# Crystals that contain ruthenium: formation energy, density and mean nearest-neighbour distance

For this comparison I took 9 crystals that contain ruthenium and calculated their formation energy, density and mean nearest-neighbour distance with PBE, using VASP 6.6.1. Unlike the other values, the mean atomic mass comes straight from the chemical formula.

```
crystal       structure  formation energy (eV/atom)  mean atomic mass (u)  density (g/cm³)  mean nearest-neighbour distance (Å)
RuRe               R-3m                       0.052                 143.6            16.57                               2.7293
AgIrRu2            Pmmm                       0.364                 125.6            13.96                               2.6348
TaRuN            P4/nmm                      -0.567                  98.7            13.48                               2.1429
ZrRu2Mo          P4/mmm                      -0.125                  97.3             9.90                               2.7256
RuSnSe4            Cmmm                      -0.057                  89.3             6.01                               2.5363
Ta2Nb2RuMoN6        P-6                      -0.543                  69.1             9.97                               2.0679
NiRuSi2          Pmc2_1                      -0.564                  54.0             6.92                               2.3510
Co4RuSi10          R-3m                      -0.427                  41.2             5.15                               2.3129
ScFe2RuO6            R3                      -1.682                  35.4             5.43                               1.9730
```

I see a general tendency for the formation energy to be higher when the mean nearest-neighbour distance is larger. It is a tendency, not a law. RuRe and AgIrRu2 break the pattern. With 2.7293 Å, RuRe has the larger mean nearest-neighbour distance (against 2.6348 Å for AgIrRu2), while its formation energy of 0.052 eV/atom is lower than the 0.364 eV/atom of AgIrRu2.